The table below collects the change in volume per atom and distance to the site's neighbours of 19 germanium-doped crystals that contain antimony, all of which were calculated with MACE-MPA-0 in MACE.

| crystal | crystal structure | defect | change in volume (%) | mean distance to neighbours (Å) |
|---|---|---|---|---|
| AlIn3BiSb3 | R3m | Ge-doped, cell of 32 atoms | 0.69 | 2.82 |
| BaCaSb4 | Pm | Ge-doped, cell of 24 atoms | −1.23 | 2.82 |
| InSb | wurtzite | Ge-doped, cell of 36 atoms | −0.65 | 2.74 |
| AlGa3Sb4 | P-43m | Ge-doped, cell of 32 atoms | 0.18 | 2.72 |
| GaInSb2 | R3m | Ge-doped, cell of 32 atoms | −0.80 | 2.72 |
| Al3In2Sb5 | R3m | Ge-doped, cell of 30 atoms | −1.11 | 2.71 |
| V6SnSb | Pm-3 | Ge-doped, cell of 32 atoms | −1.72 | 2.68 |
| ZnSnSb2 | I-42d | Ge-doped, cell of 32 atoms | −1.36 | 2.57 |
| Al2In4Sb3As3 | P3m1 | Ge-doped, cell of 36 atoms | −1.11 | 2.56 |
| NbFeSb | half-Heusler | Ge-doped, cell of 24 atoms | −1.22 | 2.53 |
| Al3SbAs2 | I-4m2 | Ge-doped, cell of 30 atoms | 0.04 | 2.52 |
| AlGaSbAs | Pmm2 | Ge-doped, cell of 32 atoms | 0.37 | 2.49 |
| TiCoSb | R3m | Ge-doped, −2% biaxial strain in the (111) plane, cell of 24 atoms | −1.08 | 2.49 |
| Al6SbAs5 | P3m1 | Ge-doped, cell of 48 atoms | 0.40 | 2.48 |
| Al2SbP | R3m | Ge-doped, cell of 28 atoms | −1.44 | 2.46 |
| TlSbPF | R3m | Ge-doped, cell of 28 atoms | −0.54 | 2.44 |
| KSbO3 | R-3 | Ge-doped, cell of 40 atoms | −1.61 | 1.97 |
| TaGa2SbO8 | Cmmm | Ge-doped, cell of 48 atoms | −0.32 | 1.95 |
| GaFeSb2O6 | R3 | Ge-doped, cell of 30 atoms | −0.70 | 1.91 |

For the crystals considered here, knowing the change in volume per atom says little about the distance to the site's neighbours, as no consistent relation between them can be seen. Averaging the distance to the site's neighbours separately gives 1.94 Å for the 3 crystals that contain oxygen and 2.61 Å for the rest of the table.